# Gap between filled and empty levels, maximum shift of a host atom and outward shift of the neighbours of point defects in crystals that contain oxygen

Listed here are 7 point defects in crystals that contain oxygen together with their gap between filled and empty levels, maximum shift of a host atom and outward shift of the neighbours, which were obtained from PBE calculations in VASP 6.6.1.

| crystal | crystal structure | defect | gap between filled and empty levels (eV) | max. shift of a host atom (Å) | mean outward shift of neighbours (Å) |
|---|---|---|---|---|---|
| Mg7ZnO8 | C2/m | O vacancy (site 1 of 4), cell of 31 atoms | 1.3 | 0.0 | 0.013 |
| Ba3CaNb2O9 | P-3m1 | Ca-on-Ba antisite (site 2 of 2), cell of 30 atoms | 2.8 | 0.1 | -0.008 |
| Li2IrReO6 | R-3 | Li vacancy, cell of 39 atoms | 0.0 | 0.1 | 0.111 |
| MgAl2O4 | spinel | Al vacancy, cell of 27 atoms | 0.0 | 0.2 | 0.208 |
| Al4SiO8 | C2/m | O vacancy (next to 4 Al), cell of 25 atoms | 3.4 | 0.3 | -0.044 |
| Ga2O3 | C2/m | O vacancy (site 3 of 3), cell of 29 atoms | 1.9 | 0.4 | -0.079 |
| HfSnO4 | Cmmm | Sn vacancy, +1.6% biaxial strain in the (100) plane, cell of 23 atoms | 0.0 | 0.5 | 0.238 |

Moving to entries with a larger outward shift of the neighbours, one usually finds that the gap between filled and empty levels is smaller. This does not hold for the Ca-on-Ba antisite in Ba3CaNb2O9 compared with the O vacancy in Ga2O3. With a larger outward shift of the neighbours, -0.008 Å versus -0.079 Å, the Ca-on-Ba antisite in Ba3CaNb2O9 nonetheless has a larger gap between filled and empty levels, 2.8 eV versus 1.9 eV.